The effective hole mass and formation energy reported here for 13 crystals of space group Pmmm are calculated values. I obtained them with PBEsol, as implemented in GPAW, and list them in the table. I note that such calculations cannot tell whether each of these crystals can actually be made, and some exist only as hypothetical structures.

```
crystal     hole mass (mₑ)  formation energy (eV/atom)
CsGeI2Br              0.30                       -1.07
CsSnI2Cl              0.32                       -1.22
CsGeI2Cl              0.33                       -1.11
CsSnIBrCl             0.35                       -1.28
CsPbI2Cl              0.44                       -1.28
BaSrZrTiO6            1.25                       -3.27
TaSbO5                1.43                       -2.04
Si2SnPbO8             1.44                       -1.86
HfSi2GeO8             1.72                       -2.49
HfGeSn2O8             1.75                       -2.14
HfSiGeSnO8            1.89                       -2.25
ZrHfGeSnO8            1.90                       -2.56
Zr2HfGeO8             2.04                       -2.99
```

I observe a general tendency for the formation energy to be lower in crystals whose effective hole mass is larger, with some exceptions. The trend breaks down for HfGeSn2O8 relative to BaSrZrTiO6. Its effective hole mass is larger, at 1.75 mₑ against 1.25 mₑ, but its formation energy is higher, at -2.14 eV/atom against -3.27 eV/atom.